# Calculated mean nearest-neighbour distance and minimum direct gap of crystals that contain selenium

Each row gives the calculated mean nearest-neighbour distance and minimum direct gap for one of 19 crystals that contain selenium. The calculations used r2SCAN, run in the unnamed plane-wave code.

| crystal | structure | mean nearest-neighbour distance (Å) | minimum direct gap (eV) |
|---|---|---|---|
| MgSe | P4_2/mnm | 2.555 | 3.292 |
| Ca5SeS4 | C2/m | 2.845 | 3.128 |
| Zn2CdSeS2 | Cmc2_1 | 2.391 | 2.013 |
| NbCu3Se4 | P-43m | 2.448 | 1.982 |
| ZnSe | R3m | 2.453 | 1.901 |
| MgCd2Se2S | I-4m2 | 2.565 | 1.849 |
| Sc2Se3 | Immm | 2.687 | 1.573 |
| AlCd2AgSe4 | I-42m | 2.496 | 1.304 |
| ZrSnSe3 | R3m | 2.645 | 1.292 |
| ZnCu2SiSe2S2 | C2 | 2.248 | 1.238 |
| Cd5Se2S3 | R3m | 2.566 | 1.157 |
| Cd3TeSe2 | Cmc2_1 | 2.690 | 1.122 |
| Cd6Se5S | P3m1 | 2.626 | 1.117 |
| MgZn3Te2Se2 | P3m1 | 2.544 | 0.982 |
| Ga3CuP2Se2 | P-4m2 | 2.374 | 0.849 |
| Cu2SiSe3 | Cc | 2.322 | 0.685 |
| Zr4SeS7 | R3m | 2.580 | 0.668 |
| ZnGaAgSe3 | Cm | 2.445 | 0.586 |
| SnPb6Se7 | R-3m | 3.073 | 0.476 |

- No crystal in the table exceeds the mean nearest-neighbour distance of SnPb6Se7, which is 3.073 Å. None falls below that of ZnCu2SiSe2S2, which is 2.248 Å.
- Sorting by mean nearest-neighbour distance gives no consistent order in minimum direct gap.
- With almost equal mean nearest-neighbour distances, 2.555 Å for MgSe and 2.580 Å for Zr4SeS7, the two crystals still differ markedly in minimum direct gap: 3.292 eV against 0.668 eV.